Calculations with PBEsol in VASP provide the density of states near the Fermi level, net spin moment per atom, density and mean nearest-neighbour distance of the 10 crystals that contain samarium compiled below.

| crystal | DOS within 0.2 eV of the Fermi level (states/eV per atom) | net moment per atom (μB) | density (g/cm³) | mean nearest-neighbour distance (Å) |
|---|---|---|---|---|
| NaSmO2 (P6_3/mmc) | 1.440 | 1.25 | 4.792 | 2.1855 |
| SmAsSe (P4/nmm) | 2.763 | 1.70 | 7.512 | 2.8533 |
| Sm2SbO2 (I4/mmm) | 3.282 | 2.04 | 7.469 | 2.5070 |
| SmCdPd (P-62m) | 3.697 | 1.98 | 9.190 | 2.8913 |
| Sm2CuO4 (I4/mmm) | 1.633 | 1.40 | 8.085 | 2.1341 |
| SmNiPtSi2 (I4mm) | 1.961 | 1.12 | 9.335 | 2.4845 |
| NaSmNi4Si2 (P-6m2) | 1.783 | 0.72 | 5.790 | 2.4437 |
| LaSmNi2Rh2 (Imm2) | 2.138 | 0.92 | 10.229 | 2.7062 |
| LaSmSb2Te2 (P4mm) | 1.481 | 0.87 | 7.467 | 3.1399 |
| SmSbTe (P4/nmm) | 3.119 | 1.78 | 7.813 | 3.1082 |

Among the entries, the largest net spin moment per atom belongs to Sm2SbO2, at 2.04 μB, and the smallest to NaSmNi4Si2, at 0.72 μB. Across the table, net spin moment per atom and density of states near the Fermi level tend to increase together: crystals with a larger net spin moment per atom mostly have a higher density of states near the Fermi level.

NaSmO2 and NaSmNi4Si2 run counter to this trend. The net spin moment per atom is 1.25 μB for NaSmO2 and 0.72 μB for NaSmNi4Si2, whereas the density of states near the Fermi level is 1.440 states/eV per atom and 1.783 states/eV per atom, so that the density of states near the Fermi level of NaSmO2 is lower despite its larger net spin moment per atom. The 3 crystals that contain nickel have a mean net spin moment per atom of 0.92 μB, the others one of 1.57 μB.